Formation energy and phonon-limited resistivity at 300 K: results for crystals of space group P6_3/mmc that contain iridium

This table covers 6 crystals of space group P6_3/mmc that contain iridium. Listed are formation energy and phonon-limited resistivity at 300 K, calculated at the PBEsol level with the unnamed plane-wave code.

| crystal | formation energy (eV/atom) | resistivity from phonons at 300 K (μΩ cm) |
|---|---|---|
| VIr3 | -0.5142 | 11.53 |
| Ta2Al3Ir | -0.5634 | 48.86 |
| ZrIr3 | -0.6743 | 18.75 |
| NbIr3 | -0.6281 | 8.34 |
| Cu3Ir | 0.1688 | 16.97 |
| Nb2Al3Ir | -0.6146 | 41.81 |

Across these crystals, phonon-limited resistivity at 300 K and formation energy vary without a clear connection. The highest formation energy in the table belongs to Cu3Ir at 0.1688 eV/atom, the lowest to ZrIr3 at -0.6743 eV/atom.